Calculated values of change in volume per atom and distance to the site's neighbours, point defects in crystals that contain titanium

For 14 point defects in crystals that contain titanium, the change in volume per atom and distance to the site's neighbours were calculated with MACE-MPA-0 in MACE 0.3.16. The results are given below.

```
crystal,crystal structure,defect,change in volume (%),mean distance to neighbours (Å)
TiMo3N4,P-3m1,"6.25% B, +2% biaxial strain in the (0001) plane",0.138,2.1677
Ba2TiSnO6,Fm-3m,16.7% P,15.630,2.4332
Zr2HfTiN2,Amm2,"S-doped, cell of 24 atoms",3.450,2.4204
Ti,hcp,4.17% Mg,0.370,2.9382
TiO2,Pnma,"V-doped, cell of 24 atoms",-0.375,1.8871
TiNbRu2,P4/mmm,"Mn-doped, cell of 32 atoms",-0.656,2.6380
LuTiN2,P4/mmm,"Ge-doped, cell of 32 atoms",4.084,2.4644
TiTaCo8Cu2,R3m,12.5% Au,6.274,2.5360
BaTiS4,C2/c,"Nb-doped, cell of 48 atoms",0.563,2.4807
TiAu2,I4/mmm,"Nb-doped, cell of 27 atoms",0.401,2.8669
Ba2SrTi3O9,P4mm,"Ni-doped, cell of 30 atoms",-1.128,2.0552
Ti8C5,R-3m,"N-doped, cell of 52 atoms",-0.286,2.1519
HfTi4N5,I4/m,25% Zr,0.274,2.2105
Ti2AlN,P6_3/mmc,25% Si,-1.286,2.8370
```

Sorting by change in volume per atom does not produce any recognizable order in the distance to the site's neighbours. At 15.630 %, the change in volume per atom of Ba2TiSnO6 with 16.7% P is the largest in the set. The change in volume per atom of Ti2AlN with 25% Si, −1.286 %, is the smallest.